# Crystals with the fcc structure: calculated elastic constant C12, lattice parameter a, elastic constant C11 and density

This table records the calculated elastic constant C12, lattice parameter a, elastic constant C11 and density for 6 crystals with the fcc structure. All calculations were done with TPSS in VASP.

| crystal | C12 (GPa) | a (Å) | C11 (GPa) | density (g/cm³) |
|---|---|---|---|---|
| Ir | 245 | 3.86 | 616.44 | 22.25 |
| Pt | 243 | 3.94 | 332.36 | 21.11 |
| Rh | 201 | 3.80 | 446.13 | 12.42 |
| Pd | 174 | 3.90 | 228.29 | 11.87 |
| Al | 68 | 4.01 | 125.45 | 2.78 |
| In | 43 | 4.70 | 43.26 | 7.30 |

- A higher elastic constant C12 tended to go with a higher elastic constant C11 in this set.
- The tendency did not hold for Pt and Rh. Although the elastic constant C12 of Pt was higher (243 GPa, compared with 201 GPa), its elastic constant C11 came out lower (332.36 GPa, compared with 446.13 GPa).
- Ir gave the highest elastic constant C11 of all the crystals listed (616.44 GPa), and In gave the lowest elastic constant C11 (43.26 GPa).
- Although their elastic constant C12 was almost equal, at 245 GPa for Ir and 243 GPa for Pt, the elastic constant C11 differed clearly, with 616.44 GPa for Ir and 332.36 GPa for Pt.